A comparison of minimum direct gaps across crystals that contain oxygen

This table collects calculated minimum direct gaps for 17 crystals that contain oxygen. The calculations were carried out in SIESTA 5.4.2 with vdW-DF2. All structures had first been relaxed with r2SCAN, and these relaxed structures were then used for the calculations. It should be said that the mean atomic mass is taken from the formula and is not an output of the calculations.

| crystal | structure | minimum direct gap (eV) | mean atomic mass (u) |
|---|---|---|---|
| Ba3ZrHf2O9 | P4/mmm | 3.59 | 66.95 |
| Sb2O5 | P2_1/c | 0.39 | 46.22 |
| Y2ScCu3O6 | C2/m | 2.81 | 42.45 |
| Y2ScAg3O6 | C2/m | 2.59 | 53.53 |
| LuNbO4 | P-4m2 | 2.01 | 55.31 |
| LaNbO4 | P-4m2 | 2.06 | 49.30 |
| Ba2ZrSnO6 | P4/mmm | 2.44 | 58.06 |
| TiVO3 | R3c | 0.61 | 29.36 |
| LaLuO3 | C2/m | 4.01 | 72.38 |
| LaMnPO | P4/nmm | 0.63 | 60.21 |
| MgGeO3 | Cmcm | 2.79 | 28.99 |
| La4LuSc3O12 | P-1 | 3.85 | 52.87 |
| Sc2AlInO6 | P-6m2 | 2.80 | 32.77 |
| NbAlO4 | P-4m2 | 2.18 | 30.65 |
| La2ScAlO6 | P4/mmm | 3.11 | 44.58 |
| Y2ScAu3O6 | C2/m | 2.57 | 75.81 |
| LaAlO3 | R-3c | 4.11 | 42.78 |

- I could not find a clear connection between the minimum direct gap and the mean atomic mass in these results.
- For Y2ScCu3O6 2.81 eV, Y2ScAg3O6 2.59 eV, Y2ScAu3O6 2.57 eV, where one element moves down a group, each step gives a lower value of the minimum direct gap.
- Although the minimum direct gap of Y2ScAg3O6 (2.59 eV) is very close to that of Y2ScAu3O6 (2.57 eV), the mean atomic mass is quite different: 53.53 u against 75.81 u.